This table gives calculated maximum gap near the Fermi level and maximum atomic spin moment for 8 point defects in crystals that contain fluorine. The method is PBE, and the program is Quantum ESPRESSO 7.5. The structures used here come from an earlier relaxation with PBEsol.

| crystal | crystal structure | defect | max. gap near the Fermi level (eV) | max. spin moment of an atom (μB) |
|---|---|---|---|---|
| KMgF3 | cubic perovskite | K vacancy, cell of 34 atoms | 7.4 | 0.1 |
| AlF3 | ReO3 type | F interstitial, cell of 33 atoms | 7.3 | 0.8 |
| BaSr3F8 | C2/m | 16.7% Sc | 6.6 | 0.5 |
| LiNbF6 | R-3 | Li vacancy, cell of 31 atoms | 5.3 | 0.1 |
| NaF | rock salt | Pb-doped, cell of 32 atoms | 4.9 | 0.1 |
| BaBrF | P4/nmm | 25% Te | 3.2 | 0.6 |
| RbF | rock salt | H interstitial, cell of 33 atoms | 3.2 | 0.7 |
| PbF2 | Pnma | In-doped, cell of 24 atoms | 2.3 | 0.2 |

The largest maximum gap near the Fermi level belongs to the K vacancy in KMgF3 (7.4 eV), the smallest maximum gap near the Fermi level to In-doped PbF2 (2.3 eV). In this table, the maximum atomic spin moment and the maximum gap near the Fermi level show no clear relation.